Calculations with PBE in VASP have now been completed for 13 crystals of space group R3, and the table presents the resulting densities. The column for mean atomic mass requires no calculation, since it is determined by the formula.

```json
[
  {"crystal": "LuAlBi2O6", "mean atomic mass (u)": 71.6, "density (g/cm³)": 7.32},
  {"crystal": "Al3BiO6", "mean atomic mass (u)": 38.6, "density (g/cm³)": 6.22},
  {"crystal": "TaNbMoP3", "mean atomic mass (u)": 77.1, "density (g/cm³)": 8.27},
  {"crystal": "VCo3Si3Ge", "mean atomic mass (u)": 48.1, "density (g/cm³)": 6.62},
  {"crystal": "Nb2PbO6", "mean atomic mass (u)": 54.3, "density (g/cm³)": 6.33},
  {"crystal": "Na3PH6O7", "mean atomic mass (u)": 12.8, "density (g/cm³)": 2.27},
  {"crystal": "LuSc2AlO6", "mean atomic mass (u)": 38.8, "density (g/cm³)": 5.63},
  {"crystal": "Cd2SiGeO6", "mean atomic mass (u)": 42.2, "density (g/cm³)": 6.18},
  {"crystal": "Na3LiNb4O12", "mean atomic mass (u)": 32.0, "density (g/cm³)": 4.14},
  {"crystal": "ScBi3O6", "mean atomic mass (u)": 76.8, "density (g/cm³)": 8.12},
  {"crystal": "SnC7", "mean atomic mass (u)": 25.3, "density (g/cm³)": 5.34},
  {"crystal": "TiMn2SnO6", "mean atomic mass (u)": 37.2, "density (g/cm³)": 5.40},
  {"crystal": "Mg2Zn2Ge3SnO12", "mean atomic mass (u)": 35.4, "density (g/cm³)": 5.55}
]
```

Where the density is higher, the mean atomic mass is usually higher too. One departure from the trend concerns Al3BiO6 and LuSc2AlO6. With a density of 6.22 g/cm³, Al3BiO6 lies above LuSc2AlO6 at 5.63 g/cm³, but its mean atomic mass, 38.6 u, is lower than that of LuSc2AlO6, 38.8 u. Since density is the mean atomic mass divided by the volume per atom, the larger volume per atom of LuSc2AlO6 (11.444 Å³, against 10.301 Å³ for Al3BiO6) more than offsets its heavier atoms and makes it the less dense crystal. For the 3 entries that contain bismuth, the mean density amounts to 7.22 g/cm³, as against 5.57 g/cm³ for the remainder. The highest density in the table belongs to TaNbMoP3 (8.27 g/cm³), the lowest to Na3PH6O7 (2.27 g/cm³).